Listed below are the formation energy and volume per atom of 9 crystals of space group R3m that contain selenium, as obtained from calculations at the PET-OMAD-S level with UPET. It should be added that the mean atomic mass follows from the formula alone and is not an outcome of the calculations.

| crystal | formation energy (eV/atom) | mean atomic mass (u) | volume per atom (Å³) |
|---|---|---|---|
| Tl4TeSeC2 | 0.8328 | 131 | 24.964 |
| Cd4SnTe4Se | -0.3050 | 116 | 26.675 |
| BiSbSe3 | 0.0083 | 114 | 25.590 |
| CdSnSeS | -0.4752 | 86 | 22.965 |
| CuGe4Te2Se3 | -0.1406 | 85 | 21.781 |
| Cd5SeS4 | -0.6150 | 77 | 25.387 |
| Mg4Te3Se | -0.9074 | 70 | 31.425 |
| Li4GaIn3Se8 | -0.7735 | 67 | 24.947 |
| Zn3CdSeS3 | -0.7275 | 60 | 21.268 |

Of all entries, Tl4TeSeC2 has the highest formation energy and Mg4Te3Se the lowest formation energy, at 0.8328 eV/atom and -0.9074 eV/atom respectively. A positive relation between mean atomic mass and formation energy is apparent. Crystals whose mean atomic mass is higher generally have a higher formation energy, though not in every case. An exception is Mg4Te3Se. Its mean atomic mass (70 u) is higher than that of Zn3CdSeS3 (60 u), yet its formation energy, -0.9074 eV/atom, is lower than the -0.7275 eV/atom of Zn3CdSeS3.